For 15 crystals that contain copper I calculated Fermi velocity and density of states near the Fermi level with PBEsol. The runs were done in GPAW, and the results are in the table. Before these calculations, all crystal structures were relaxed with r2SCAN. The mean atomic mass is not a calculated result. It follows directly from the formula.

| crystal | structure | mean atomic mass (u) | mean Fermi velocity (×10⁵ m/s) | DOS within 0.2 eV of the Fermi level (states/eV per atom) |
|---|---|---|---|---|
| CuRu2Sn | Heusler | 96.1 | 2.9 | 1.590 |
| TiCuMo | half-Heusler | 69.1 | 1.8 | 1.408 |
| CoCu2Sn | Heusler | 76.2 | 3.6 | 0.824 |
| CuIrWMo | Pmm2 | 133.9 | 4.1 | 0.678 |
| TiCu | P4/nmm | 55.7 | 3.8 | 0.618 |
| CuSe | rock salt | 71.3 | 8.3 | 0.515 |
| AlCuRuW | Pmmm | 93.9 | 5.1 | 0.479 |
| CuRh2Sn | Heusler | 97.0 | 5.1 | 0.398 |
| CuPd2Sn | Heusler | 98.8 | 9.2 | 0.385 |
| Cu2SbBr | R-3m | 82.2 | 6.9 | 0.342 |
| Cu3Pb | I4/mmm | 99.5 | 9.1 | 0.279 |
| CuAu | P4/mmm | 130.3 | 12.8 | 0.271 |
| CuAu2Sn | Heusler | 144.0 | 9.4 | 0.256 |
| CuGeAsSe | R3m | 72.5 | 4.2 | 0.169 |
| MgCuSb | half-Heusler | 69.9 | 7.0 | 0.161 |

The Fermi velocity of CuAu is the highest in the set (12.8 ×10⁵ m/s), and that of TiCuMo is the lowest (1.8 ×10⁵ m/s). Density of states near the Fermi level and Fermi velocity run against each other here: a higher density of states near the Fermi level mostly comes with a lower Fermi velocity. Compare CuSe with CuGeAsSe: density of states near the Fermi level 0.515 states/eV per atom against 0.169 states/eV per atom, so CuSe has the higher density of states near the Fermi level. Its Fermi velocity, 8.3 ×10⁵ m/s, is still higher than the 4.2 ×10⁵ m/s of CuGeAsSe.

Calculations of this kind don't show whether all of these crystals can be made. Some of them exist only on paper.